Computed minimum direct gap, ionisation energy and electron affinity for sheets that contain sulfur

The table below holds the minimum direct gap, ionisation energy and electron affinity of 6 sheets that contain sulfur. All values were calculated with PBE+D4 in VASP. Before these calculations, the structures were relaxed with PBE+D3(BJ).

<table>
<tr><th>crystal</th><th>form</th><th>minimum direct gap (eV)</th><th>ionisation energy (eV)</th><th>electron affinity (eV)</th></tr>
<tr><td>InS</td><td>4 layers</td><td>1.09</td><td>5.866</td><td>4.8</td></tr>
<tr><td>In2SeS</td><td>2 layers</td><td>1.29</td><td>5.752</td><td>4.5</td></tr>
<tr><td>BiSbS2I2</td><td>single layer</td><td>1.63</td><td>5.551</td><td>3.9</td></tr>
<tr><td>Ga2SeS</td><td>2 layers</td><td>1.79</td><td>5.691</td><td>3.9</td></tr>
<tr><td>In3Se2S</td><td>single layer</td><td>1.83</td><td>6.085</td><td>4.4</td></tr>
<tr><td>GaS</td><td>parallel, S over S</td><td>2.33</td><td>6.073</td><td>3.8</td></tr>
</table>

Where the minimum direct gap is larger, the electron affinity is mostly smaller. A counterexample is In3Se2S, whose minimum direct gap of 1.83 eV is larger than the 1.63 eV of BiSbS2I2, while its electron affinity, 4.4 eV, is larger than the 3.9 eV found for BiSbS2I2.